We calculated volume per atom, formation energy, density and lattice parameter b for 8 crystals of space group P2_1/m that contain sulfur with PET-MAD-S 1.6+D3(BJ), running UPET 0.3.1. The values follow.

| crystal | volume per atom (Å³) | formation energy (eV/atom) | density (g/cm³) | b (Å) |
|---|---|---|---|---|
| Mo2SeS3 | 18.550 | −0.9899 | 5.5 | 3.2006 |
| W2SeS3 | 18.717 | −0.9132 | 8.0 | 3.2071 |
| HfS2 | 19.616 | −1.8482 | 6.8 | 3.7642 |
| Mo2TeS3 | 19.969 | −0.8486 | 5.8 | 3.2425 |
| Mo2TeSe2S | 21.439 | −0.7064 | 6.6 | 3.3200 |
| SnSeS | 24.568 | −0.5138 | 5.2 | 3.7458 |
| In2SeS | 25.073 | −0.6946 | 5.6 | 4.0619 |
| Sb2SeSI2 | 31.005 | −0.5111 | 5.4 | 4.1156 |

Broadly, volume per atom rises with formation energy. Mo2SeS3 and HfS2 go against this tendency. The formation energy of Mo2SeS3 is −0.9899 eV/atom and that of HfS2 is −1.8482 eV/atom, but the volume per atom of Mo2SeS3, 18.550 Å³, is smaller than that of HfS2, 19.616 Å³. Volume per atom ranges from 18.550 Å³ for Mo2SeS3 to 31.005 Å³ for Sb2SeSI2.